Density and volume per atom of crystals of space group Cm

What follows are the calculated density and volume per atom of 17 crystals of space group Cm. The method was PET-OMat-S, and the program was UPET 0.3.1. The mean atomic mass needs no simulation. Each formula determines it.

```
crystal,mean atomic mass (u),density (g/cm³),volume per atom (Å³)
Zn4CdTe5,101.19,5.4,30.87
Al3BSb4,72.35,4.4,27.14
Sr2Ca2LiGaAs4,63.17,4.0,26.54
ZrSeS,67.42,4.4,25.27
Al3Ga3Sb2As3P,65.78,4.4,25.06
Si5Sn4C,62.73,4.5,23.08
Al2GaInAsP3,50.79,3.7,22.78
Si3Ge4SnPbC,71.27,5.4,22.11
Si2Ge3Sn2C,65.44,4.9,22.02
Al3BAs4,48.93,3.9,21.06
Al2GaP3,36.10,2.9,20.88
GaMo4Se4S4,69.05,5.9,19.28
Al3BP4,26.96,2.4,18.44
Al3GaB2P6,29.84,2.8,17.50
Pt4Si3Ge,117.15,12.4,15.70
Ru5Mo,100.22,11.8,14.07
YAl2N3,30.82,3.9,12.98
```

Of all the crystals here, Pt4Si3Ge has the highest density, at 12.4 g/cm³. Al3BP4 has the lowest, at 2.4 g/cm³. In most cases, the crystals with the higher mean atomic mass also show the higher density. Al3BSb4 and Si2Ge3Sn2C break the pattern. The mean atomic mass of Al3BSb4, 72.35 u, is higher than the 65.44 u of Si2Ge3Sn2C. Even so, its density is lower: 4.4 g/cm³ against 4.9 g/cm³. The atoms of Al3BSb4 are heavier than those of Si2Ge3Sn2C, yet Al3BSb4 is the less dense of the two. The reason is space. Each atom in Al3BSb4 takes up 27.14 Å³, against 22.02 Å³ in Si2Ge3Sn2C. Density is mean atomic mass divided by volume per atom, so the extra room outweighs the extra mass. On average, the density is 3.5 g/cm³ for the 8 crystals that contain aluminium. For the rest, it is 6.5 g/cm³.